Grüneisen parameter, basal-plane Drude plasma energy and basal-plane product of resistivity and mean free path for a set of crystals that contain carbon

For 9 crystals that contain carbon, the Grüneisen parameter, basal-plane Drude plasma energy and basal-plane product of resistivity and mean free path were calculated with PBEsol using VASP, and the results are collected in the table below.

```
crystal,Grüneisen parameter at 300 K,basal-plane Drude plasma energy (eV),basal-plane product of resistivity and mean free path (×10⁻¹⁶ Ω m²)
TiTaC2 (P4/mmm),1.722,6.25,9.36
Zr2TaC2N (P-3m1),1.710,6.19,9.96
ZrTaCN (P4/mmm),1.909,7.48,7.87
Zr2HfC3 (I4/mmm),1.556,2.99,34.04
Ti2VCN2 (I4/mmm),1.887,6.73,6.24
Zr2HfCN2 (I4/mmm),1.681,7.20,8.97
YNi2B2C (I4/mmm),1.400,4.83,9.36
HfC (rock salt),1.596,3.51,27.50
Ti2NbCN2 (I4mm),1.745,7.85,6.28
```

- Among these crystals, the Grüneisen parameter is largest for ZrTaCN (1.909) and smallest for YNi2B2C (1.400).
- As a general tendency, rather than a rule, the crystals with a higher basal-plane Drude plasma energy are also those with a larger Grüneisen parameter.
- Zr2HfCN2 departs from this tendency: its basal-plane Drude plasma energy is higher than that of TiTaC2 (7.20 eV against 6.25 eV), yet its Grüneisen parameter is smaller (1.681 against 1.722).
- Separating the 5 crystals that contain nitrogen from the remainder gives mean values of the Grüneisen parameter of 1.786 and 1.569, respectively.